We have now calculated the volume per atom and formation energy for 9 crystals of three elements, using rev-vdW-DF2 in VASP, and the results are collected in the table.

| crystal | structure | volume per atom (Å³) | formation energy (eV/atom) |
|---|---|---|---|
| TaW3Te8 | Imm2 | 25.74 | -0.1120 |
| NbW3Te8 | Pm | 25.70 | -0.1663 |
| NiBrCl | Cc | 23.47 | -0.5625 |
| Pd2TeSe3 | Pc | 21.25 | -0.2681 |
| Cd4SeS3 | P4/mmm | 21.11 | -0.5840 |
| NbW3Se8 | P-6m2 | 20.91 | -0.6225 |
| ReWS4 | P2_1/m | 18.31 | -0.6919 |
| ZnSnO2 | Pmma | 18.13 | -1.2693 |
| CrClO | Pmmn | 15.76 | -1.7210 |

Where the formation energy is higher, the volume per atom is usually larger too. Compare Pd2TeSe3 with NiBrCl. The formation energy is higher for Pd2TeSe3 (-0.2681 eV/atom against -0.5625 eV/atom), but the volume per atom of Pd2TeSe3 is smaller (21.25 Å³ against 23.47 Å³). At the top end of the formation energy column is TaW3Te8 (-0.1120 eV/atom), and at the bottom end is CrClO (-1.7210 eV/atom).